Table of crystals of space group Pm with density and mean nearest-neighbour distance

What follows is a table of 15 crystals of space group Pm. The density and mean nearest-neighbour distance in it were calculated at the PET-OMAD-S level with UPET 0.3.1. Keep in mind that the mean atomic mass comes from the formula, not from the calculations.

| crystal | mean atomic mass (u) | density (g/cm³) | mean nearest-neighbour distance (Å) |
|---|---|---|---|
| RbLaAl2As2 | 71.36 | 3.7 | 2.76 |
| Mg5Zn5AgAu | 62.77 | 5.9 | 2.75 |
| Cu2AgAuPd2Sn2 | 110.27 | 11.4 | 2.70 |
| Ge6Sn2TeSe7 | 84.60 | 5.9 | 2.69 |
| Sr3CaBr2N2 | 61.34 | 4.5 | 2.68 |
| Cd4Te3S | 108.06 | 5.7 | 2.67 |
| Al2Ga2Sb3As | 79.20 | 4.8 | 2.56 |
| Zn2Hg4Te3S3 | 117.67 | 7.1 | 2.52 |
| ZnCd7TeSe3S4 | 84.06 | 5.3 | 2.52 |
| Al2Ga2SbAs3 | 67.49 | 4.6 | 2.48 |
| Al2GaInAs3P | 61.78 | 4.4 | 2.44 |
| AlGaIn2P4 | 56.28 | 4.1 | 2.40 |
| Li4Cd2GeSnS8 | 43.77 | 3.4 | 2.35 |
| Si4GeSnP8 | 39.39 | 3.1 | 2.28 |
| ScGa2BN4 | 31.41 | 5.0 | 1.78 |

The density ranges from 3.1 g/cm³ for Si4GeSnP8 up to 11.4 g/cm³ for Cu2AgAuPd2Sn2. There is a general tendency for the density to be higher when the mean atomic mass is higher, but it is a tendency, not a strict rule. Compare RbLaAl2As2 with ScGa2BN4. Although RbLaAl2As2 has the higher mean atomic mass, 71.36 u against 31.41 u, its density of 3.7 g/cm³ is lower than that of ScGa2BN4, 5.0 g/cm³. RbLaAl2As2 is less dense than ScGa2BN4 despite having heavier atoms. With a volume per atom of 31.8 Å³ against 10.4 Å³, the extra room explains the difference. Averaged over the 3 crystals that contain phosphorus, the density comes to 3.9 g/cm³, compared with 5.6 g/cm³ for the remaining ones.